The minimum direct gap, volume per atom and formation energy shown below were not measured but calculated, with r2SCAN+SOC in the unnamed plane-wave code, for 9 crystals of four elements. The mean atomic mass in the table is not a result of the calculations. It follows directly from the chemical formula.

| crystal | structure | minimum direct gap (eV) | mean atomic mass (u) | volume per atom (Å³) | formation energy (eV/atom) |
|---|---|---|---|---|---|
| CdAg2SiTe4 | I-42m | 0.4 | 108 | 31.6 | -0.213 |
| ZnPbSeS | R3m | 1.5 | 96 | 28.3 | -0.576 |
| In2CuAgS4 | I-4 | 0.4 | 66 | 22.8 | -0.622 |
| AlGa3As3P | Pmm2 | 1.4 | 61 | 22.1 | -0.517 |
| Al2InAs2P | P3m1 | 1.9 | 58 | 23.8 | -0.556 |
| CaZrSeC | P3m1 | 1.2 | 56 | 26.3 | -0.658 |
| Al3SbAsP | P3m1 | 0.9 | 51 | 24.1 | -0.487 |
| ScGa2BN4 | P3m1 | 2.9 | 31 | 10.8 | -0.737 |
| ScAl2BN4 | P3m1 | 2.8 | 21 | 10.3 | -1.225 |

Of all the crystals listed, CdAg2SiTe4 has the largest volume per atom (31.6 Å³) and ScAl2BN4 the smallest (10.3 Å³). As a rule of thumb for this table, a larger volume per atom mostly comes with a higher mean atomic mass, even if not every pair of crystals follows it. An exception can be found in CaZrSeC and In2CuAgS4. With 26.3 Å³, CaZrSeC has a larger volume per atom than In2CuAgS4 with 22.8 Å³, yet its mean atomic mass (56 u) is lower than the mean atomic mass of In2CuAgS4 (66 u).